Calculations with PBEsol in VASP 6.6.1 provided the substitution energy and gap between filled and empty levels of the 11 selenium-doped crystals that contain oxygen listed here.

| crystal | crystal structure | defect | substitution energy (eV) | gap between filled and empty levels (eV) |
|---|---|---|---|---|
| YBi2BrO4 | P4/mmm | Se-doped, cell of 32 atoms | 2.33 | 0.00 |
| Sr2CrClO4 | Pbcm | Se-doped, cell of 32 atoms | 2.28 | 0.00 |
| YGaO3 | Pnma | Se-doped, cell of 40 atoms | 5.85 | 2.92 |
| Ti4Bi2O11 | C2/m | Se-doped, cell of 34 atoms | 5.14 | 1.98 |
| SiO2 | P1 | Se-doped, cell of 60 atoms | 4.35 | 4.35 |
| Si3Bi2O9 | P6_3/m | Se-doped, cell of 28 atoms | 4.83 | 2.84 |
| LiTaO3 | R3c | Se-doped, cell of 40 atoms | 5.65 | 1.82 |
| NaNO2 | Imm2 | Se-doped, cell of 32 atoms | -0.20 | 0.56 |
| Ca2Ta2O7 | Fd-3m | Se-doped, cell of 44 atoms | 5.87 | 1.70 |
| SbO2 | C2/c | Se-doped, cell of 36 atoms | 3.77 | 0.00 |
| MgV2O6 | C2/m | Se-doped, cell of 54 atoms | 3.99 | 1.52 |

As a tendency, the gap between filled and empty levels is larger for the crystals with a higher substitution energy. Se-doped Ca2Ta2O7 does not follow this tendency: its substitution energy is higher than that of Se-doped SiO2 (5.87 eV compared with 4.35 eV), yet its gap between filled and empty levels is smaller (1.70 eV compared with 4.35 eV). The defects carry no charge, and the pure elements serve as the reservoir for exchanged atoms in the energies.